The following table holds calculated density, lattice parameter a and minimum direct gap for 16 crystals with the rock-salt structure. SIESTA was used with WC for all of them.

```
crystal  density (g/cm³)  a (Å)  minimum direct gap (eV)
NaBr                 3.2   5.96                      4.2
TlCl                 6.4   6.30                      2.1
PbTe                 8.2   6.48                      0.7
SrTe                 4.9   6.61                      2.7
CsH                  3.6   6.27                      2.2
AgBr                 6.8   5.69                      2.8
MgO                  3.5   4.24                      4.4
SrS                  3.7   5.98                      2.9
SrSe                 4.6   6.21                      3.0
CsI                  3.9   7.62                      4.1
BaO                  6.1   5.51                      1.9
BaS                  4.4   6.35                      2.3
CaO                  3.4   4.77                      3.9
PbSe                 8.2   6.14                      0.3
KCl                  2.0   6.24                      5.3
NaCl                 2.2   5.63                      5.1
```

Crystals with a larger minimum direct gap mostly have a lower density. Compare SrSe with CsH. SrSe has a minimum direct gap of 3.0 eV, CsH one of 2.2 eV. Still, SrSe has a higher density, with 4.6 g/cm³ against 3.6 g/cm³. The density rises steadily in the series SrS 3.7 g/cm³, SrSe 4.6 g/cm³, SrTe 4.9 g/cm³. Here one element is replaced by heavier members of its group.